### Results for calcium-doped crystals: maximum atomic spin moment, maximum gap near the Fermi level and change in volume per atom

This table holds calculated values of the maximum atomic spin moment, maximum gap near the Fermi level and change in volume per atom for 7 calcium-doped crystals, obtained with PBEsol in the unnamed plane-wave code.

```
crystal,crystal structure,defect,max. spin moment of an atom (μB),max. gap near the Fermi level (eV),change in volume (%)
LiLa2FeO6,R-3,"Ca-doped, cell of 40 atoms",2.203,0.597,-0.6
La2MgMnO6,R-3,"Ca-doped, cell of 40 atoms",2.457,1.680,2.7
Ga2O3,C2/m,"Ca-doped, cell of 30 atoms",0.158,2.217,4.0
Gd2O3,Ia-3,"Ca-doped, cell of 40 atoms",6.761,2.843,-0.3
ZrO2,P2_1/c,"Ca-doped, cell of 24 atoms",0.419,3.492,2.3
ScNbO4,P2/c,"Ca-doped, cell of 24 atoms",0.090,3.575,3.1
ScTaO4,P2/c,"Ca-doped, cell of 24 atoms",0.111,4.079,3.2
```

In most cases, a crystal with a larger change in volume per atom has a smaller maximum atomic spin moment. An exception is Ca-doped Ga2O3: its change in volume per atom of 4.0 % is larger than that of Ca-doped ScNbO4 (3.1 %), while its maximum atomic spin moment of 0.158 μB is larger than that of Ca-doped ScNbO4 (0.090 μB).